## Maximum atomic spin moment, volume per atom and density of crystals of space group I4/mmm that contain oxygen

The following table gives the maximum atomic spin moment, volume per atom and density for 10 crystals of space group I4/mmm that contain oxygen. The values are results of r2SCAN calculations run in the unnamed code.

```json
[
  {"crystal": "VO2", "max. spin moment of an atom (μB)": 0.780, "volume per atom (Å³)": 23.28, "density (g/cm³)": 1.97},
  {"crystal": "La2MoO2", "max. spin moment of an atom (μB)": 4.004, "volume per atom (Å³)": 22.94, "density (g/cm³)": 5.87},
  {"crystal": "Ba2Fe2Se2Cl2O", "max. spin moment of an atom (μB)": 3.525, "volume per atom (Å³)": 22.35, "density (g/cm³)": 5.21},
  {"crystal": "Gd2BiO2", "max. spin moment of an atom (μB)": 6.914, "volume per atom (Å³)": 20.84, "density (g/cm³)": 8.85},
  {"crystal": "Gd2SbO2", "max. spin moment of an atom (μB)": 6.912, "volume per atom (Å³)": 20.25, "density (g/cm³)": 7.68},
  {"crystal": "Sr2Fe2Se2OF2", "max. spin moment of an atom (μB)": 3.435, "volume per atom (Å³)": 17.25, "density (g/cm³)": 5.33},
  {"crystal": "Nd2CuO4", "max. spin moment of an atom (μB)": 2.828, "volume per atom (Å³)": 13.17, "density (g/cm³)": 7.49},
  {"crystal": "Ta2FeRuPb4O12", "max. spin moment of an atom (μB)": 3.736, "volume per atom (Å³)": 12.89, "density (g/cm³)": 9.92},
  {"crystal": "Ta2AlRuPb4O12", "max. spin moment of an atom (μB)": 0.622, "volume per atom (Å³)": 12.58, "density (g/cm³)": 9.97},
  {"crystal": "Lu2NiO4", "max. spin moment of an atom (μB)": 1.503, "volume per atom (Å³)": 11.45, "density (g/cm³)": 9.79}
]
```

Crystals with a higher density tend to have a smaller volume per atom, although the relation is not strict. Against this tendency, Gd2BiO2 has a higher density than Sr2Fe2Se2OF2 (8.85 g/cm³ and 5.33 g/cm³) but a larger volume per atom (20.84 Å³ and 17.25 Å³).

The comparison between Gd2BiO2 and Sr2Fe2Se2OF2 shows that volume per atom alone does not determine density. The atoms of Gd2BiO2 are heavier on average, at 111.10 u as opposed to 55.43 u, and this is why Gd2BiO2 is the denser crystal despite its larger volume per atom. The highest density in the table belongs to Ta2AlRuPb4O12 (9.97 g/cm³), whereas the lowest density is found for VO2 (1.97 g/cm³).